For this numerical experiment the maximum atomic spin moment, Fermi velocity and mean nearest-neighbour distance of 8 crystals of space group R-3m were calculated with PBEsol, using VASP, and the results are collected in the following table. The mean atomic mass in the table is not a result of the calculations but follows directly from the chemical formula.

```json
[
  {"crystal": "CrWN2", "mean atomic mass (u)": 66, "max. spin moment of an atom (μB)": 2.56, "mean Fermi velocity (×10⁵ m/s)": 4.4, "mean nearest-neighbour distance (Å)": 2.08},
  {"crystal": "MnMo", "mean atomic mass (u)": 75, "max. spin moment of an atom (μB)": 0.66, "mean Fermi velocity (×10⁵ m/s)": 3.7, "mean nearest-neighbour distance (Å)": 2.62},
  {"crystal": "CoNi2Cu", "mean atomic mass (u)": 60, "max. spin moment of an atom (μB)": 1.67, "mean Fermi velocity (×10⁵ m/s)": 3.1, "mean nearest-neighbour distance (Å)": 2.44},
  {"crystal": "NiAgO2", "mean atomic mass (u)": 50, "max. spin moment of an atom (μB)": 0.59, "mean Fermi velocity (×10⁵ m/s)": 2.5, "mean nearest-neighbour distance (Å)": 1.97},
  {"crystal": "ZnCuO2", "mean atomic mass (u)": 40, "max. spin moment of an atom (μB)": 0.56, "mean Fermi velocity (×10⁵ m/s)": 2.4, "mean nearest-neighbour distance (Å)": 2.12},
  {"crystal": "Mn2TeO", "mean atomic mass (u)": 63, "max. spin moment of an atom (μB)": 3.77, "mean Fermi velocity (×10⁵ m/s)": 2.3, "mean nearest-neighbour distance (Å)": 2.36},
  {"crystal": "Eu2TeS", "mean atomic mass (u)": 116, "max. spin moment of an atom (μB)": 6.57, "mean Fermi velocity (×10⁵ m/s)": 1.5, "mean nearest-neighbour distance (Å)": 2.97},
  {"crystal": "HoScSb2", "mean atomic mass (u)": 113, "max. spin moment of an atom (μB)": 3.58, "mean Fermi velocity (×10⁵ m/s)": 0.4, "mean nearest-neighbour distance (Å)": 2.95}
]
```

Crystals with a higher mean atomic mass tend to have a larger maximum atomic spin moment as well, although the trend is not strict. One pair that departs from this trend is MnMo and Mn2TeO. Although the mean atomic mass of MnMo is higher (75 u compared with 63 u), its maximum atomic spin moment of 0.66 μB is smaller than the 3.77 μB found for Mn2TeO. The maximum atomic spin moment spans a range from 0.56 μB for ZnCuO2 up to 6.57 μB for Eu2TeS.